The table below lists the defect formation energy and density of states near the Fermi level of 17 point defects in crystals that contain silicon, calculated with PBE in VASP 6.6.1.

```
crystal     crystal structure                                                               defect  defect formation energy (eV)  DOS within 0.4 eV of the Fermi level (states/eV per atom)
Si3Ge5C4                   Pm                     Si-on-C antisite (site 3 of 4), cell of 24 atoms                           0.7                                                      0.069
TaSiC2                   P3m1                    Si-on-Ta antisite (site 2 of 2), cell of 32 atoms                           0.6                                                      0.305
TiTaSi2                  Immm  Ta vacancy, +1% biaxial strain in the (010) plane, cell of 31 atoms                           1.8                                                      0.564
Si2GeC                   P3m1                                   Si-on-C antisite, cell of 36 atoms                          −0.7                                                      0.207
Zr2HfTiSi8                 Cm                    Ti-on-Si antisite (site 3 of 6), cell of 24 atoms                           1.3                                                      0.407
SiGeSn2                  P3m1                 Sn vacancy (next to 1 Ge and 3 Sn), cell of 35 atoms                           0.0                                                      0.257
LuMnCoSi2               I-4m2                                         Co vacancy, cell of 24 atoms                           2.3                                                      0.732
Hf5Si3               P6_3/mcm                                     H interstitial, cell of 33 atoms                          −0.2                                                      0.532
ZrTi3Si4                   Pm                    Zr-on-Ti antisite (site 2 of 3), cell of 32 atoms                          −0.1                                                      0.398
Ni2PdPtSi4                 Pm                                  Ni-on-Pd antisite, cell of 32 atoms                           0.0                                                      0.310
MoSiC2                 P6_3mc                  C vacancy (next to 3 Mo and 1 Si), cell of 31 atoms                          −0.1                                                      0.474
VWMo2Si8                I-4m2            Si vacancy (next to 3 Mo, 5 Si and 2 W), cell of 23 atoms                           2.9                                                      0.435
Co2Ni3Si10               R-3m                                    Si interstitial, cell of 46 atoms                           3.7                                                      0.239
Si4Ge3C                 P-43m                                     O interstitial, cell of 33 atoms                          −2.0                                                      0.064
TiSi2                    Fddd  Si vacancy, −3% biaxial strain in the (010) plane, cell of 35 atoms                           2.3                                                      0.428
Ca3LaSi8                P-4m2                           Ca vacancy (site 2 of 2), cell of 23 atoms                           2.9                                                      0.337
MoSiN2                   P3m1                                         Mo vacancy, cell of 35 atoms                           3.7                                                      0.232
```

The density of states near the Fermi level ranges from 0.064 states/eV per atom for the O interstitial in Si4Ge3C to 0.732 states/eV per atom for the Co vacancy in LuMnCoSi2. Sorting the entries by density of states near the Fermi level gives no recognizable pattern in the defect formation energy. The 4 crystals that contain germanium have a mean density of states near the Fermi level of 0.149 states/eV per atom, while the others average 0.415 states/eV per atom.

For these neutral defects, the energies assume that atoms are exchanged with the pure elements.